# Density of states near the Fermi level and work function of films with (10-10) faces

For 11 films with (10-10) faces we have calculated the density of states near the Fermi level and work function with LDA, and the runs were done in VASP 6.6.1. The results are tabulated below. The geometries used here come from an earlier relaxation with PBE.

| crystal | crystal structure | film | DOS within 0.2 eV of the Fermi level (states/eV per atom) | work function (eV) |
|---|---|---|---|---|
| HfN(10-10) | NiAs type | 8.2 Å | 0.4 | 3.96 |
| Zr2HfN3(10-10) | P-3m1 | 11.2 Å | 0.4 | 4.05 |
| NaHg2(10-10) | P6/mmm | 17.9 Å | 0.4 | 4.17 |
| TaN(10-10) | NiAs type | 7.6 Å | 0.5 | 4.64 |
| CaGa2(10-10) | P6_3/mmc | 15.7 Å | 0.5 | 4.64 |
| FeBC(10-10) | P6_3mc | 9.4 Å | 0.6 | 4.60 |
| GaSn(10-10) | NiAs type | 3.8 Å | 0.7 | 4.37 |
| NiAs(10-10) | NiAs type | 9.5 Å | 0.7 | 5.11 |
| MnFeTe2(10-10) | P-3m1 | 14.4 Å | 0.8 | 4.88 |
| CoSn(10-10) | P6/mmm | 6.1 Å | 1.2 | 4.60 |
| Ni(10-10) | hcp | 17.2 Å | 2.1 | 5.32 |

On the whole, crystals with a larger work function also have a higher density of states near the Fermi level. The tendency is not without exceptions. It does not hold for TaN(10-10) against GaSn(10-10): work function 4.64 eV against 4.37 eV, but density of states near the Fermi level 0.5 states/eV per atom against 0.7 states/eV per atom, so the density of states near the Fermi level of TaN(10-10) is lower.